# Results for crystals of space group Pmm2 (band gaps)

For this table I ran GPAW with HSE06@PBE on 17 crystals of space group Pmm2 and took their band gaps from the output. Before these calculations I had relaxed the crystal structures with PBE+D3(BJ). The column with the mean atomic mass is taken from the formula, not from the calculations.

| crystal | mean atomic mass (u) | band gap (eV) |
|---|---|---|
| MgSn5O6 | 59 | 0.6 |
| GaB3P2N2 | 24 | 0.9 |
| TaReMo2S8 | 68 | 1.0 |
| Y2HSe2I | 77 | 1.1 |
| Mo2SeS3 | 61 | 1.2 |
| W2SeS3 | 90 | 1.3 |
| NaAuICl | 96 | 1.8 |
| Al2B2PN3 | 19 | 1.9 |
| MgSnO2 | 44 | 2.0 |
| CdHg3I8 | 144 | 2.1 |
| LiAuICl | 92 | 2.2 |
| ZrGe2SnO8 | 40 | 2.3 |
| CdHg3Br8 | 113 | 2.6 |
| ZnCdI2Br2 | 99 | 2.9 |
| Al2Ga3B3N8 | 25 | 3.1 |
| MgCdI2Br2 | 92 | 3.2 |
| ZrSiGe2O8 | 33 | 4.1 |

There is no pattern I can make out linking band gap to mean atomic mass for these crystals. Of all the crystals here, ZrSiGe2O8 has the largest band gap, 4.1 eV, and MgSn5O6 the smallest band gap, 0.6 eV. The 3 crystals that contain bromine have a mean band gap of 2.9 eV. For the others it is 1.8 eV.